Computed minimum direct gap and ionisation energy for films that contain nitrogen

The table below lists the minimum direct gap and ionisation energy of 10 films that contain nitrogen, as calculated with HSE03 in VASP. Prior to these calculations, the crystal structures had been relaxed with PBE.

```
crystal           crystal structure                     film  minimum direct gap (eV)  ionisation energy (eV)
Sc2Al3GaN6(100)                C2/m                   13.6 Å                     1.53                   4.246
GaAlN2(10-10)                  R-3m                    5.1 Å                     0.25                   4.154
MgSnN2(11-20)                  P3m1                    6.9 Å                     1.15                   5.762
Al2In2P3N(11-20)                  –    8 Å, N at the surface                     1.55                   5.461
SrSnN2(100)                  P4/nmm                    6.0 Å                     0.26                   3.980
In2PN(11-20)                   P3m1                    5.8 Å                     1.26                   5.575
SiGeN2O(010)                     Cm                    7.5 Å                     2.61                   7.231
ScInN2(110)                  P4/mmm                    9.2 Å                     1.21                   4.193
ScN(001)                          –  14 Å, Sc at the surface                     0.77                   3.953
YScN2(110)                   P4/mmm                   11.8 Å                     0.86                   3.657
```

At the upper end of the range, SiGeN2O(010) reaches an ionisation energy of 7.231 eV. At the lower end stands YScN2(110), with 3.657 eV. On the whole, minimum direct gap and ionisation energy move in the same direction across the table, although individual crystals depart from this. Sc2Al3GaN6(100) and MgSnN2(11-20) form an exception: the larger minimum direct gap belongs to Sc2Al3GaN6(100) (1.53 eV, compared with 1.15 eV), whereas its ionisation energy (4.246 eV) is lower than that of MgSnN2(11-20) (5.762 eV). The tendency is not followed by YScN2(110) and GaAlN2(10-10) either. For YScN2(110) the minimum direct gap is 0.86 eV and for GaAlN2(10-10) it is 0.25 eV, so that YScN2(110) has the larger minimum direct gap. Its ionisation energy, however, is lower: 3.657 eV for YScN2(110) against 4.154 eV for GaAlN2(10-10). A distinction can be drawn between the 4 crystals that contain scandium, with a mean ionisation energy of 4.012 eV, and the rest, with 5.361 eV.